### Calculated substitution energy and distance to the site's neighbours of point defects in crystals that contain nickel

We ran PBEsol calculations in VASP 6.6.1 for 8 point defects in crystals that contain nickel. The table shows the resulting substitution energy and distance to the site's neighbours.

```
crystal	crystal structure	defect	substitution energy (eV)	mean distance to neighbours (Å)
MgNi3C	Pm-3m	B-doped, cell of 40 atoms	-0.443	1.9238
Al4NiCu	P3m1	Si-doped, cell of 24 atoms	0.066	2.3652
NiS2	Pa-3	Pt-doped, cell of 24 atoms	0.492	2.4103
TiAlNi2	Heusler	Si-doped, cell of 32 atoms	-0.228	2.4625
FeNiAs4	R-3m	Al-doped, cell of 24 atoms	0.271	2.6380
Al6Ni2IrRu3	P4mm	Zn-doped, cell of 24 atoms	1.176	2.6488
ZrNiP2	P4/nmm	S-doped, cell of 32 atoms	0.107	2.6668
MgNi2Sb	Heusler	Pb-doped, cell of 32 atoms	0.835	2.7288
```

The distance to the site's neighbours and the substitution energy mostly go together: a larger distance to the site's neighbours usually means a higher substitution energy. Not all crystals follow this. S-doped ZrNiP2 has a larger distance to the site's neighbours than Pt-doped NiS2, 2.6668 Å against 2.4103 Å. Its substitution energy, 0.107 eV, is still lower than the 0.492 eV of Pt-doped NiS2. Compare Zn-doped Al6Ni2IrRu3 and S-doped ZrNiP2. Their distance to the site's neighbours is almost the same, 2.6488 Å and 2.6668 Å, but the substitution energy differs: 1.176 eV against 0.107 eV. Across the table, the distance to the site's neighbours ranges from 1.9238 Å for B-doped MgNi3C to 2.7288 Å for Pb-doped MgNi2Sb.

Defect energies are for neutral defects, with atoms exchanged with the pure elements.